For 6 crystals of space group P-3m1, the band gaps were calculated with HSE06@PBE in GPAW. The results are listed in the table below. Structural relaxation preceded the calculations and was done with PBE. No calculation is involved in the mean atomic mass, which follows from the composition given by the formula.

```json
[
  {"crystal": "Y2GaN3", "mean atomic mass (u)": 48.26, "band gap (eV)": 2.1},
  {"crystal": "Ag3IBr2", "mean atomic mass (u)": 101.72, "band gap (eV)": 1.7},
  {"crystal": "CsAu3Se2", "mean atomic mass (u)": 146.96, "band gap (eV)": 2.8},
  {"crystal": "Li2AgF3", "mean atomic mass (u)": 29.79, "band gap (eV)": 3.7},
  {"crystal": "LuYAl2O6", "mean atomic mass (u)": 41.38, "band gap (eV)": 5.4},
  {"crystal": "SrHfAl2O6", "mean atomic mass (u)": 41.61, "band gap (eV)": 4.5}
]
```

The band gap is largest for LuYAl2O6 (5.4 eV) and smallest for Ag3IBr2 (1.7 eV). Sorted by band gap, the crystals fall roughly into the reverse order by mean atomic mass. A larger band gap usually comes with a lower mean atomic mass. Compare CsAu3Se2 (band gap 2.8 eV, mean atomic mass 146.96 u) with Y2GaN3 (band gap 2.1 eV, mean atomic mass 48.26 u). The band gap is larger for CsAu3Se2, but the mean atomic mass is higher, contrary to the tendency.